### Minimum optical phonon frequency, transverse speed of sound, volume per atom and bulk modulus of crystals of space group Cmmm that contain silicon

We calculated the minimum optical phonon frequency, transverse speed of sound, volume per atom and bulk modulus of 11 crystals of space group Cmmm that contain silicon with PET-OMat-S, using UPET, and the results are collected in the table.

| crystal | min. optical phonon at Γ (cm⁻¹) | transverse speed of sound (km/s) | volume per atom (Å³) | bulk modulus (GPa) |
|---|---|---|---|---|
| WMoSi4 | 182 | 4.5 | 13.63 | 208.8 |
| NbWSi4 | 163 | 4.3 | 14.22 | 189.6 |
| VWSi2Ge2 | 127 | 3.9 | 14.22 | 169.8 |
| YFe2ReSi2 | 120 | 3.2 | 14.94 | 149.6 |
| CdCo6Cu2Si3 | 119 | 3.2 | 11.58 | 171.3 |
| HfNbCo4Si4 | 92 | 3.5 | 13.12 | 192.4 |
| HfTiCo4Si4 | 87 | 3.5 | 13.13 | 179.6 |
| Co3RuSi8 | 79 | 3.3 | 13.57 | 166.9 |
| CdCo6Hg2Si3 | 78 | 2.6 | 12.99 | 153.7 |
| Co2NiRuSi8 | 59 | 2.9 | 13.62 | 159.9 |
| SiTeO4 | -100 | 4.0 | 11.22 | 180.7 |

No crystal in the table exceeds YFe2ReSi2 in volume per atom, which reaches 14.94 Å³ there, and none falls below SiTeO4, at 11.22 Å³. On the whole, crystals with a larger volume per atom also have a higher minimum optical phonon frequency, though the pattern is not without exceptions.

Co2NiRuSi8 does not fit this tendency: its volume per atom is larger than that of CdCo6Cu2Si3 (13.62 Å³ against 11.58 Å³), yet its minimum optical phonon frequency is lower (59 cm⁻¹ against 119 cm⁻¹). By volume per atom alone, WMoSi4 (13.63 Å³) and Co2NiRuSi8 (13.62 Å³) are hard to tell apart. Their minimum optical phonon frequencies, 182 cm⁻¹ and 59 cm⁻¹, are clearly different. If we look down the frequency column and find a negative number, we should take it as an imaginary frequency. That is the sign that the structure would not remain stable in this arrangement. Whether all of these crystals can be made is not something such calculations reveal. Some of them exist only on paper.